Calculated band gaps for crystals of space group Cmmm

For 10 crystals of space group Cmmm, the band gaps given below were obtained from SCAN calculations performed in VASP. Before these calculations, all structures were relaxed with PBEsol. The mean atomic mass requires no calculation, since it is fixed by the chemical formula.

```json
[
  {"crystal": "LaNi2Cu3", "band gap (eV)": 0.000, "mean atomic mass (u)": 74.5},
  {"crystal": "Co2NiPt", "band gap (eV)": 0.000, "mean atomic mass (u)": 92.9},
  {"crystal": "AuPt", "band gap (eV)": 0.000, "mean atomic mass (u)": 196.0},
  {"crystal": "Ta3NbC4", "band gap (eV)": 0.000, "mean atomic mass (u)": 85.5},
  {"crystal": "Fe2Co3Pt", "band gap (eV)": 0.000, "mean atomic mass (u)": 80.6},
  {"crystal": "TiSnO4", "band gap (eV)": 2.133, "mean atomic mass (u)": 38.4},
  {"crystal": "ZrSnO4", "band gap (eV)": 2.726, "mean atomic mass (u)": 45.7},
  {"crystal": "SiGe3O8", "band gap (eV)": 2.853, "mean atomic mass (u)": 31.2},
  {"crystal": "HfSnO4", "band gap (eV)": 2.900, "mean atomic mass (u)": 60.2},
  {"crystal": "Hf3SiO8", "band gap (eV)": 3.263, "mean atomic mass (u)": 57.6}
]
```

A higher mean atomic mass generally goes with a smaller band gap in this set. HfSnO4 and TiSnO4 depart from this tendency. HfSnO4 has the higher mean atomic mass (60.2 u against 38.4 u), yet its band gap (2.900 eV) is larger than that of TiSnO4 (2.133 eV). Another exception is found in Hf3SiO8 relative to SiGe3O8: the mean atomic mass is higher for Hf3SiO8 (57.6 u versus 31.2 u), whereas the band gap is larger for Hf3SiO8 (3.263 eV versus 2.853 eV).